## Calculated surface energy and work function of films with (10-10) faces that contain carbon

The table below lists surface energy and work function for 7 films with (10-10) faces that contain carbon, all calculated with PBE in CP2K.

```
crystal         crystal structure    film  surface energy (J/m²)  work function (eV)
HfSiC2(10-10)              P6_3mc  11.7 Å                   1.38                 3.8
WC(10-10)                wurtzite  10.8 Å                   1.71                 4.5
NbC(10-10)              NiAs type  10.8 Å                   2.52                 3.5
Zr3CN2(10-10)               P-3m1  11.4 Å                   2.62                 3.6
ScVC2(10-10)                 R-3m   5.3 Å                   2.88                 3.6
V2AlC(10-10)             P6_3/mmc  10.1 Å                   3.06                 3.7
ZrHf2C3(10-10)              P-3m1   5.7 Å                   3.84                 4.1
```

In this set, the work function does not follow the surface energy in any recognizable way.